The table gives calculated values of the maximum gap near the Fermi level and maximum atomic spin moment for 14 tin vacancies in crystals that contain oxygen. The calculations were done in VASP 6.6.1 with PBE.

| crystal | crystal structure | defect | max. gap near the Fermi level (eV) | max. spin moment of an atom (μB) |
|---|---|---|---|---|
| Na2CoSnO4 | C2/m | Sn vacancy, cell of 31 atoms | 0.397 | 2.87 |
| CdSnO3 | C2/m | Sn vacancy, cell of 29 atoms | 0.496 | 0.71 |
| GeSn3O8 | Immm | Sn vacancy (site 2 of 2), cell of 23 atoms | 0.727 | 0.51 |
| ZnCdSn2O6 | R3 | Sn vacancy (site 2 of 2), cell of 39 atoms | 0.752 | 0.47 |
| MgCdSn2O6 | Cm | Sn vacancy (site 2 of 2), cell of 29 atoms | 1.018 | 0.72 |
| SiSn3O8 | C2/m | Sn vacancy (site 2 of 2), cell of 35 atoms | 1.270 | 0.50 |
| SnO2 | Cmmm | Sn vacancy (site 2 of 2), −2.4% biaxial strain in the (110) plane, cell of 23 atoms | 1.292 | 0.56 |
| Zn2GeSnO6 | R3 | Sn vacancy, cell of 39 atoms | 1.343 | 0.34 |
| HfSiGe2Sn4O16 | Fmmm | Sn vacancy (site 2 of 2), cell of 23 atoms | 1.357 | 0.43 |
| MgZnSn2O6 | R3 | Sn vacancy (site 1 of 2), cell of 39 atoms | 1.562 | 0.48 |
| SnSiO4 | P-42_1m | Sn vacancy, cell of 23 atoms | 1.663 | 0.45 |
| HfSnO4 | Cmmm | Sn vacancy, +1.6% biaxial strain in the (100) plane, cell of 23 atoms | 2.371 | 0.63 |
| HfSi2SnO8 | I-4m2 | Sn vacancy, cell of 47 atoms | 2.564 | 0.30 |
| Ba2ZrSnO6 | P4/mmm | Sn vacancy, cell of 39 atoms | 2.881 | 0.34 |

The largest maximum atomic spin moment is found for the Sn vacancy in Na2CoSnO4 and the smallest for the Sn vacancy in HfSi2SnO8, with values of 2.87 μB and 0.30 μB. On the whole, the maximum atomic spin moment tends to be smaller where the maximum gap near the Fermi level is larger. An exception is the Sn vacancy in HfSnO4: its maximum gap near the Fermi level is larger than that of the Sn vacancy in ZnCdSn2O6 (2.371 eV against 0.752 eV), yet its maximum atomic spin moment is larger (0.63 μB against 0.47 μB).